Effective electron mass, effective hole mass and band gap for a set of single layers

This table summarizes calculated values of effective electron mass, effective hole mass and band gap for 16 single layers. Each value comes from GLLB-SC, as implemented in GPAW. Structural relaxation had been carried out beforehand with PBE+D3(BJ), and these structures were used without change.

```
crystal,electron mass (mₑ),hole mass (mₑ),band gap (eV)
CaClF,0.84,1.78,6.767
TiSn2S6,0.82,0.38,1.430
GaS,0.58,4.09,4.007
MoSe2,0.54,0.66,2.137
ZrS2,0.51,0.32,2.270
Ti2CO2,0.50,2.62,2.179
ZrGeTe4,0.49,0.20,1.236
HfNCl,0.47,0.41,3.826
ZrHf3S8,0.46,0.30,2.285
W2MoTeS5,0.45,0.53,2.365
ZrSeS,0.45,0.26,1.466
HfS2,0.45,0.30,2.322
GeSn3Se4S4,0.40,0.38,1.152
HfSe2,0.35,0.21,1.234
WS2,0.31,0.41,2.579
GaSe,0.18,2.80,3.280
```

There is no evident connection here between the effective hole mass and the effective electron mass. The mean effective electron mass is 0.38 mₑ among the 5 crystals that contain selenium and 0.53 mₑ among the remaining ones.